Films that contain indium: minimum direct gap, ionisation energy and mean nearest-neighbour distance

We consider 6 films that contain indium. Their minimum direct gap, ionisation energy and mean nearest-neighbour distance, given in the table, are results of PBE+D3(BJ) calculations carried out in SIESTA.

```
crystal          crystal structure   film  minimum direct gap (eV)  ionisation energy (eV)  mean nearest-neighbour distance (Å)
GaInO3(10-11)                  R-3  8.6 Å                      1.0                   6.165                                 1.95
InP(110)               zinc blende  6.2 Å                      1.2                   5.023                                 2.56
GaInSb2(11-20)                P3m1  4.5 Å                      1.4                   4.903                                 2.70
In2AsP(11-20)                  R3m  6.4 Å                      0.9                   4.884                                 2.59
In2CuPS2(100)                I-4m2  8.0 Å                      0.4                   4.706                                 2.42
AlInBiSb(11-20)                R3m  9.2 Å                      0.9                   4.295                                 2.75
```

A general tendency may be observed here: the higher the ionisation energy, the larger, as a rule, the minimum direct gap. The tendency does not hold in every case. Compare GaInO3(10-11) and GaInSb2(11-20): the former has the higher ionisation energy (6.165 eV against 4.903 eV), but its minimum direct gap is smaller (1.0 eV against 1.4 eV).

Of the crystals in the table, GaInSb2(11-20) has the largest minimum direct gap, at 1.4 eV, and In2CuPS2(100) the smallest, at 0.4 eV. The crystals GaInSb2(11-20) and In2AsP(11-20) have nearly the same ionisation energy (4.903 eV and 4.884 eV) but clearly different minimum direct gaps (1.4 eV and 0.9 eV).